The table gives volume per atom and Fermi velocity of 12 crystals of space group P-3m1. These are calculated values, obtained with PBEsol in GPAW 26.7.0. Unlike the other columns, mean atomic mass is not a calculated value. It is set by the formula.

| crystal | volume per atom (Å³) | mean Fermi velocity (×10⁵ m/s) | mean atomic mass (u) |
|---|---|---|---|
| SrHfBr2 | 23.731 | 3.13 | 106.5 |
| LiAuSn2 | 21.955 | 9.83 | 110.3 |
| ZnCoTe2 | 19.483 | 4.46 | 94.9 |
| Ag3Sn | 18.764 | 11.09 | 110.6 |
| Al2CdCu | 18.056 | 10.04 | 57.5 |
| TiCrSe2 | 16.803 | 2.81 | 64.5 |
| NbMo2 | 15.922 | 7.56 | 94.9 |
| CuPtS2 | 15.497 | 5.32 | 80.7 |
| VMnAs2 | 14.961 | 2.67 | 63.9 |
| HfTiN2 | 10.811 | 4.07 | 63.6 |
| CoNi2 | 10.451 | 3.12 | 58.8 |
| AlWN2 | 9.190 | 7.39 | 59.7 |

SrHfBr2 has the largest volume per atom in the table, at 23.731 Å³. AlWN2 has the smallest, at 9.190 Å³. Crystals with a higher mean atomic mass mostly have a larger volume per atom as well. VMnAs2 and Al2CdCu go against this. VMnAs2 has the higher mean atomic mass (63.9 u against 57.5 u), yet its volume per atom is smaller: 14.961 Å³ against 18.056 Å³. Ag3Sn and SrHfBr2 are another exception. Ag3Sn has the higher mean atomic mass (110.6 u against 106.5 u), but its volume per atom is smaller (18.764 Å³ against 23.731 Å³).